Computed density of states near the Fermi level and Fermi velocity of elemental crystals

The table lists the density of states near the Fermi level and Fermi velocity of 18 elemental crystals, which we calculate with r2SCAN in Quantum ESPRESSO. We take the crystal structures as relaxed with PBEsol and do not relax them again.

<table>
<tr><th>crystal</th><th>structure</th><th>DOS within 0.2 eV of the Fermi level (states/eV per atom)</th><th>mean Fermi velocity (×10⁵ m/s)</th></tr>
<tr><td>Al</td><td>fcc</td><td>0.36</td><td>15.5</td></tr>
<tr><td>Au</td><td>fcc</td><td>0.27</td><td>14.2</td></tr>
<tr><td>Si</td><td>Pm-3m</td><td>0.40</td><td>13.9</td></tr>
<tr><td>Si</td><td>I4_1/amd</td><td>0.33</td><td>13.4</td></tr>
<tr><td>Cu</td><td>fcc</td><td>0.28</td><td>11.8</td></tr>
<tr><td>Cu</td><td>P6_3/mmc</td><td>0.28</td><td>10.6</td></tr>
<tr><td>K</td><td>bcc</td><td>0.68</td><td>9.1</td></tr>
<tr><td>Rb</td><td>bcc</td><td>0.80</td><td>8.1</td></tr>
<tr><td>Ta</td><td>bcc</td><td>1.26</td><td>6.2</td></tr>
<tr><td>Nb</td><td>bcc</td><td>1.39</td><td>6.1</td></tr>
<tr><td>Cs</td><td>bcc</td><td>1.18</td><td>5.8</td></tr>
<tr><td>Co</td><td>bcc</td><td>0.90</td><td>5.2</td></tr>
<tr><td>Fe</td><td>bcc</td><td>0.62</td><td>5.1</td></tr>
<tr><td>W</td><td>fcc</td><td>1.24</td><td>5.0</td></tr>
<tr><td>Hf</td><td>fcc</td><td>1.34</td><td>4.8</td></tr>
<tr><td>Ta</td><td>P6/mmm</td><td>1.02</td><td>4.6</td></tr>
<tr><td>Pt</td><td>fcc</td><td>1.70</td><td>4.5</td></tr>
<tr><td>Ru</td><td>bcc</td><td>1.79</td><td>4.0</td></tr>
</table>

Where the Fermi velocity is higher, the density of states near the Fermi level is usually lower. One exception involves Nb and Ta (P6/mmm). The Fermi velocity of Nb is higher (6.1 ×10⁵ m/s against 4.6 ×10⁵ m/s), but its density of states near the Fermi level is higher (1.39 states/eV per atom against 1.02 states/eV per atom). Another exception involves Ta (bcc) and Fe. Although the Fermi velocity of Ta (bcc) is higher (6.2 ×10⁵ m/s against 5.1 ×10⁵ m/s), the density of states near the Fermi level of Ta (bcc) is higher than that of Fe (1.26 states/eV per atom against 0.62 states/eV per atom). The table places Ru at the top in density of states near the Fermi level, with 1.79 states/eV per atom, and Au at the bottom, with 0.27 states/eV per atom.